### Comparing formation energy and mean nearest-neighbour distance across crystals of space group R3m that contain phosphorus

The table below gives the formation energy and mean nearest-neighbour distance for 7 crystals of space group R3m that contain phosphorus. All numbers come from PBE+D3 calculations run in CP2K.

```
crystal,formation energy (eV/atom),mean nearest-neighbour distance (Å)
GaAlP2,-0.59,2.37
AlIn3SbP3,-0.25,2.51
Al2Ga3Sb3P2,-0.28,2.51
Al4Sb3P,-0.24,2.56
Ga5Sb4P,-0.17,2.58
Al5Sb4P,-0.20,2.58
In5Sb4P,-0.10,2.77
```

Most crystals with a higher formation energy also show a larger mean nearest-neighbour distance. This does not have to hold for every pair. The mean nearest-neighbour distance ranges from 2.37 Å for GaAlP2 to 2.77 Å for In5Sb4P.